Listed are 16 crystals of space group P3m1 that contain selenium together with their maximum zone-centre phonon frequency without LO shift and density. The numbers come from calculations with MACE-MPA-0, run in MACE 0.3.16.

| crystal | max. phonon at Γ, no LO shift (cm⁻¹) | density (g/cm³) |
|---|---|---|
| AgSbTeSe | 139.44 | 6.7 |
| CoPb2TeSe2 | 177.65 | 8.3 |
| ZnPbTeSe | 182.80 | 5.9 |
| Zn5PbSe6 | 216.83 | 5.4 |
| Sr3SiSe | 238.83 | 3.5 |
| Cd8TeSe3S4 | 264.35 | 5.0 |
| Mg6Te5Se | 275.19 | 3.6 |
| Zn6TeSe4S | 288.90 | 5.0 |
| Zn6TeSe3S2 | 296.09 | 4.8 |
| MgZn2Se3 | 300.39 | 4.4 |
| Zn6TeSe2S3 | 307.29 | 4.7 |
| Zn6Cd2Se3S5 | 308.12 | 4.6 |
| Zn8Se3S5 | 308.14 | 4.4 |
| Zn3Cd3SeS5 | 308.60 | 4.5 |
| Mg6TeSe3S2 | 358.76 | 3.0 |
| LiInSe2 | 378.99 | 4.3 |

The density spans a range from 3.0 g/cm³ for Mg6TeSe3S2 up to 8.3 g/cm³ for CoPb2TeSe2, which mark the lowest and highest values in the set. There is a general tendency for a higher maximum zone-centre phonon frequency without LO shift to go with a lower density. Do not expect it to hold for every pair. A case that breaks the pattern is Zn6TeSe2S3. Its maximum zone-centre phonon frequency without LO shift of 307.29 cm⁻¹ is higher than the 238.83 cm⁻¹ of Sr3SiSe, and yet its density, at 4.7 g/cm³, is higher than the 3.5 g/cm³ of Sr3SiSe. The 3 crystals that contain lead have a mean density of 6.5 g/cm³. The others average 4.5 g/cm³.